We now look at 14 crystals that contain gallium. Their effective hole mass and mean nearest-neighbour distance, as given below, come from PBE calculations carried out in VASP. The mean atomic mass is not a calculated result. It follows directly from the chemical formula.

| crystal | structure | hole mass (mₑ) | mean atomic mass (u) | mean nearest-neighbour distance (Å) |
|---|---|---|---|---|
| LuAlGa2S6 | R3 | 1.192 | 53 | 2.4165 |
| Ga4P3F3 | C2 | 0.348 | 43 | 2.0982 |
| Al5GaAs3P3 | Pmm2 | 0.261 | 44 | 2.4170 |
| CeGa2PbO6 | R32 | 1.861 | 58 | 2.0739 |
| Al2Ga3In3N8 | P3m1 | 0.371 | 45 | 1.9855 |
| ScAlGa2N4 | P-42m | 1.679 | 33 | 1.9582 |
| AlGa3In3P7 | R3m | 0.190 | 57 | 2.4212 |
| Al4Ga3As6P | Cm | 0.174 | 57 | 2.4546 |
| Ba4TaGaO8 | C2/m | 3.342 | 66 | 2.2301 |
| YSc9Ga2N12 | C2/m | 0.348 | 33 | 2.2100 |
| Ga3In2P5 | R3m | 0.164 | 59 | 2.4189 |
| Ga2B3PN4 | Imm2 | 0.399 | 26 | 1.7785 |
| Al4GaInN6 | P3m1 | 0.771 | 31 | 1.9256 |
| Al3Ga2As4P | R3m | 0.179 | 55 | 2.4506 |

Crystals with a larger mean nearest-neighbour distance mostly have a smaller effective hole mass, although this is a tendency rather than a strict rule. Compare Ba4TaGaO8 with Ga2B3PN4. Although the mean nearest-neighbour distance of Ba4TaGaO8 (2.2301 Å) is larger than that of Ga2B3PN4 (1.7785 Å), the effective hole mass of Ba4TaGaO8 (3.342 mₑ) is larger than that of Ga2B3PN4 (0.399 mₑ). We see the same kind of departure when comparing LuAlGa2S6 with Ga4P3F3. Here LuAlGa2S6 has the larger mean nearest-neighbour distance, 2.4165 Å as opposed to 2.0982 Å, and yet its effective hole mass (1.192 mₑ) is larger than that of Ga4P3F3 (0.348 mₑ). The mean nearest-neighbour distance of Ga4P3F3 (2.0982 Å) is close to that of CeGa2PbO6 (2.0739 Å). Their effective hole mass, however, is quite different, 0.348 mₑ for Ga4P3F3 and 1.861 mₑ for CeGa2PbO6. Among these crystals, Al4Ga3As6P has the largest mean nearest-neighbour distance, at 2.4546 Å, and Ga2B3PN4 the smallest mean nearest-neighbour distance, at 1.7785 Å.